## Films with (100) faces: minimum direct gap, ionisation energy, electron affinity and surface energy from calculation

This table gathers minimum direct gap, ionisation energy, electron affinity and surface energy for 15 films with (100) faces. All of them came from r2SCAN calculations run in VASP 6.6.1.

| crystal | crystal structure | film | minimum direct gap (eV) | ionisation energy (eV) | electron affinity (eV) | surface energy (J/m²) |
|---|---|---|---|---|---|---|
| YSc4N5(100) | I4/m | 10.8 Å | 1.013 | 3.630 | 2.9 | 1.752 |
| CsAuO(100) | Cmcm | 5.8 Å | 1.866 | 2.728 | 0.9 | 0.220 |
| LaCuSeO(100) | P4/nmm | 6.0 Å | 1.258 | 3.304 | 2.1 | 0.854 |
| Sr2HfSnO6(100) | I4/m | 5.7 Å | 3.637 | 5.626 | 2.1 | 1.252 |
| HfO2(100) | Pca2_1 | 7.8 Å | 4.618 | 7.455 | 2.8 | 1.542 |
| SnPb2Se3(100) | I4/mmm | 4.3 Å | 1.662 | 4.922 | 3.3 | 0.192 |
| KHF2(100) | I4/mcm | 13.7 Å | 7.825 | 8.669 | 0.8 | 0.293 |
| Ba2SnPbO6(100) | I4/m | 5.9 Å | 1.601 | 5.440 | 4.0 | 0.925 |
| Zn5TeSe2S2(100) | Imm2 | 4.0 Å | 2.299 | 5.388 | 3.1 | 0.335 |
| Li2GePbS4(100) | I-42m | 9.7 Å | 2.354 | 6.456 | 4.2 | 0.460 |
| Cd3TeSeS(100) | Imm2 | 6.5 Å | 1.618 | 5.580 | 4.0 | 0.364 |
| CdCu2GeSe4(100) | I-42m | 5.7 Å | 1.013 | 5.438 | 4.4 | 0.659 |
| LaBC(100) | I4mm | 8.0 Å | 0.817 | 1.907 | 1.3 | 0.838 |
| SrAgSF(100) | P4/nmm | 4.0 Å | 1.588 | 4.757 | 3.2 | 0.686 |
| WO3(100) | P4/ncc | 7.9 Å | 2.476 | 8.935 | 6.5 | 1.018 |

Crystals with a larger minimum direct gap mostly had a higher ionisation energy as well. One exception was CsAuO(100) compared with CdCu2GeSe4(100). Its minimum direct gap was larger, at 1.866 eV versus 1.013 eV, but its ionisation energy, at 2.728 eV, was lower than the 5.438 eV of CdCu2GeSe4(100). A similar departure appeared when Zn5TeSe2S2(100) was set beside Cd3TeSeS(100). Although the minimum direct gap of Zn5TeSe2S2(100) was larger, at 2.299 eV to 1.618 eV, its ionisation energy was lower, at 5.388 eV against 5.580 eV. The minimum direct gap ranged from 0.817 eV for LaBC(100) to 7.825 eV for KHF2(100).